For this screening we calculated the maximum zone-centre phonon frequency without LO shift and minimum direct gap of 18 crystals of space group Cmcm using r2SCAN as implemented in the unnamed plane-wave code, and the results are collected in the table.

```
crystal   max. phonon at Γ, no LO shift (cm⁻¹)  minimum direct gap (eV)
Na2WO4                                   955.0                      5.3
BaCaSO                                   588.6                      2.6
ThRbCuS3                                 340.0                      2.3
K2CrO4                                   964.0                      3.4
CrAg2O4                                  882.8                      1.4
MgGeO3                                   753.6                      3.7
ThCuAgS3                                 302.4                      2.1
Li2CrO4                                  971.4                      2.8
BaSe3                                    275.4                      0.4
YGa2N3                                   756.0                      1.2
ThKCuS3                                  334.3                      2.3
Hf3N2O3                                  732.6                      3.9
InCl                                     134.5                      1.5
Na2MoO4                                  926.9                      4.9
LiH2ClO                                 3521.1                      6.2
CaSO4                                   1151.7                      7.4
CaTeO4                                   843.0                      3.3
MgSeO4                                   969.6                      4.2
```

Crystals with a higher maximum zone-centre phonon frequency without LO shift mostly have a larger minimum direct gap as well, though the trend is not strict. Compare CrAg2O4 with BaCaSO: the maximum zone-centre phonon frequency without LO shift is higher for CrAg2O4 (882.8 cm⁻¹ against 588.6 cm⁻¹), while the minimum direct gap is smaller (1.4 eV against 2.6 eV). YGa2N3 does not follow the tendency either. Its maximum zone-centre phonon frequency without LO shift of 756.0 cm⁻¹ is higher than the 334.3 cm⁻¹ of ThKCuS3, while its minimum direct gap of 1.2 eV is smaller than that of ThKCuS3, which is 2.3 eV. At the top of the range, the maximum zone-centre phonon frequency without LO shift of LiH2ClO is highest, at 3521.1 cm⁻¹. At the bottom sits InCl, with 134.5 cm⁻¹.